The volume per atom, Fermi velocity and density in the following table are calculated values. They were obtained with r2SCAN in VASP for 6 crystals that contain bismuth. The mean atomic mass in the table is not a result of the calculations. It follows directly from the chemical formula.

```
crystal	structure	volume per atom (Å³)	mean Fermi velocity (×10⁵ m/s)	mean atomic mass (u)	density (g/cm³)
CuBi	rock salt	21.611	12.221	136.26	10.5
PdBi	rock salt	22.916	11.084	157.70	11.4
GaInBi2	R-3m	28.368	9.596	150.63	8.8
AuBiTeSe	R3m	26.429	6.972	153.13	9.6
Rh2Bi	antifluorite	19.525	6.433	138.27	11.8
BiTe	P6_3/mmc	41.363	4.704	168.29	6.8
```

- The volume per atom and the density tend to move in opposite directions in this table, although not every pair of crystals follows the pattern.
- One exception is PdBi, whose volume per atom of 22.916 Å³ is larger than the 21.611 Å³ of CuBi, whilst its density, 11.4 g/cm³, is higher than 10.5 g/cm³.
- Why is PdBi denser than CuBi when its volume per atom is larger? Its atoms are heavier on average: 157.70 u for PdBi and 136.26 u for CuBi. With density equal to mean atomic mass over volume per atom, this accounts for the difference.
- Of all crystals in the table, BiTe has the largest volume per atom (41.363 Å³), and Rh2Bi has the smallest volume per atom (19.525 Å³).